The distance to the site's neighbours, change in volume per atom and density of states near the Fermi level of 9 point defects in crystals that contain silicon were determined by PBEsol calculations in the unnamed code and are presented below.

\begin{tabular}{lrrrrr}
\hline
crystal & crystal structure & defect & mean distance to neighbours (Å) & change in volume (\%) & DOS within 0.4 eV of the Fermi level (states/eV per atom) \\
\hline
Si4GeC3 & Pm & 8.33\% B & 1.959 & 0.898 & 0.1 \\
Si3C & Pm & In-doped, cell of 24 atoms & 2.258 & 3.679 & 0.1 \\
PtSi & Pnma & 6.25\% Sn & 2.738 & 1.932 & 0.2 \\
Co2PdPtSi4 & Pm & Zn-doped, cell of 32 atoms & 2.572 & 1.378 & 0.3 \\
Pt2SiGe & Pm & Sb-doped, cell of 32 atoms & 2.767 & 1.759 & 0.3 \\
TiNiSi2 & Pmmm & 12.5\% Ta, +1.5\% biaxial strain in the (010) plane & 2.659 & 0.392 & 0.5 \\
ZrCo2Si2 & I4/mmm & Na-doped, cell of 25 atoms & 2.966 & 0.959 & 0.5 \\
Mo5Si3 & I4/mcm & 5\% V & 2.485 & -0.657 & 0.6 \\
Hf3Co2Si3 & Cmcm & 16.7\% Ti & 2.982 & -1.502 & 0.7 \\
\hline
\end{tabular}

The density of states near the Fermi level generally runs counter to the change in volume per atom, being lower in crystals whose change in volume per atom is larger. A counterexample is given by Sb-doped Pt2SiGe and Si4GeC3 with 8.33% B. With a change in volume per atom of 1.759 %, Sb-doped Pt2SiGe exceeds Si4GeC3 with 8.33% B (0.898 %) in this respect, but its density of states near the Fermi level, 0.3 states/eV per atom, is higher than the 0.1 states/eV per atom found for Si4GeC3 with 8.33% B.